Calculated work function, net spin moment per atom and density of states near the Fermi level of films that contain manganese

Here we collect 11 films that contain manganese together with their work function, net spin moment per atom and density of states near the Fermi level. Every value was calculated with PBEsol, using SIESTA 5.4.2. We did not relax the structures with the same method: that step had already been done with PBE.

```
crystal          crystal structure    film  work function (eV)  net moment per atom (μB)  DOS within 0.2 eV of the Fermi level (states/eV per atom)
MnCdTe2(10-10)               P-3m1   7.3 Å                4.89                      1.21                                                       0.34
MnGaGe(100)                 P4/nmm   9.9 Å                4.48                      0.81                                                       0.49
NbMnAs2(10-10)               P-3m1   6.2 Å                4.74                      0.90                                                       0.56
MnGa(101)                   P4/mmm  13.1 Å                4.48                      1.37                                                       0.59
MnSi(001)                    P2_13   6.8 Å                4.20                      0.88                                                       0.61
TiMnSbAs(11-20)               P3m1   5.6 Å                4.22                      0.87                                                       0.75
MnFeNi2(110)                P4/mmm   5.6 Å                4.15                      2.02                                                       0.84
MnCoGe(11-20)             P6_3/mmc   4.1 Å                4.50                      1.43                                                       0.87
LaMn2Ge2(101)               I4/mmm   3.8 Å                4.41                      1.34                                                       0.92
MnFeCo2(010)                  Immm   8.1 Å                4.55                      2.37                                                       0.98
MnFe6(100)                    C2/m   8.9 Å                3.92                      2.28                                                       1.10
```

Of all the crystals in the table, MnFeCo2(010) has the largest net spin moment per atom, 2.37 μB, and MnGaGe(100) the smallest, 0.81 μB. On the whole, the net spin moment per atom is larger where the density of states near the Fermi level is higher, although this is a tendency and not a strict rule. TiMnSbAs(11-20) and MnCdTe2(10-10) go against the tendency. Although the density of states near the Fermi level of TiMnSbAs(11-20) is higher (0.75 states/eV per atom versus 0.34 states/eV per atom), its net spin moment per atom is smaller than that of MnCdTe2(10-10) (0.87 μB versus 1.21 μB). If we take the 3 crystals that contain iron, their net spin moment per atom averages 2.22 μB. For the rest of the table the average is 1.10 μB.